Table of maximum atomic spin moment and density of states near the Fermi level for point defects in crystals that contain vanadium

This table covers 9 point defects in crystals that contain vanadium. It gives their maximum atomic spin moment and density of states near the Fermi level, calculated with r2SCAN. The program was the unnamed code. The crystal structures were relaxed beforehand with a different method, PBEsol.

```
crystal    crystal structure                                              defect  max. spin moment of an atom (μB)  DOS within 0.4 eV of the Fermi level (states/eV per atom)
Ta2V3Mn                 R-3m                 Mn-on-Ta antisite, cell of 24 atoms                               3.5                                                      0.619
NbV2Te6                 C2/m                    V interstitial, cell of 28 atoms                               1.9                                                      0.556
V2CoO4                spinel                   Li interstitial, cell of 29 atoms                               2.4                                                      0.496
TiVTe4                     –                   Sb-doped, sheet, cell of 36 atoms                               1.6                                                      0.466
NbVO4                 P2_1/c  O vacancy (next to 2 Nb and 1 V), cell of 35 atoms                               1.4                                                      0.279
Zr3Hf2VN6                 C2          Zr vacancy (site 1 of 3), cell of 35 atoms                               1.6                                                      0.278
TiV3O8                  C2/m                          Bi-doped, cell of 36 atoms                               0.9                                                      0.258
Sr2VO4                I4/mmm                    V interstitial, cell of 36 atoms                               1.4                                                      0.212
Hf2TiVO8                P2/m                  V-on-Hf antisite, cell of 24 atoms                               0.9                                                      0.170
```

In most cases a larger maximum atomic spin moment goes with a higher density of states near the Fermi level. This is a tendency, not a law. Not every pair fits. For the Li interstitial in V2CoO4 the maximum atomic spin moment is 2.4 μB and the density of states near the Fermi level is 0.496 states/eV per atom. For the V interstitial in NbV2Te6 they are 1.9 μB and 0.556 states/eV per atom. The density of states near the Fermi level of the Li interstitial in V2CoO4 is lower, although its maximum atomic spin moment is larger. The highest density of states near the Fermi level belongs to the Mn-on-Ta antisite in Ta2V3Mn, at 0.619 states/eV per atom. The lowest density of states near the Fermi level belongs to the V-on-Hf antisite in Hf2TiVO8, at 0.170 states/eV per atom. The mean density of states near the Fermi level is 0.283 states/eV per atom for the 5 crystals that contain oxygen, and 0.480 states/eV per atom for the rest.